For 6 films with (001) faces that contain boron, the density of states near the Fermi level and net spin moment per atom were calculated with PBE in GPAW. The values are collected in the following table.

| crystal | crystal structure | film | DOS within 0.2 eV of the Fermi level (states/eV per atom) | net moment per atom (μB) |
|---|---|---|---|---|
| Fe2MoB4(001) | Immm | 18.9 Å | 0.50 | 0.29 |
| Cr3Fe2B5(001) | – | 7 Å, Fe at the surface | 0.69 | 0.38 |
| MnB(001) | Pnma | 6.2 Å | 0.72 | 0.83 |
| FeB(001) | Cmcm | 10.3 Å | 0.76 | 0.72 |
| Mn3BP2(001) | – | 9 Å, B at the surface | 0.77 | 0.73 |
| Fe4B3(001) | C2/c | 3.7 Å | 0.81 | 1.02 |

For most pairs of crystals, the one with the higher density of states near the Fermi level also has the larger net spin moment per atom. One counterexample is FeB(001), whose density of states near the Fermi level of 0.76 states/eV per atom is higher than that of MnB(001) (0.72 states/eV per atom). Its net spin moment per atom of 0.72 μB is nevertheless smaller than the 0.83 μB found for MnB(001).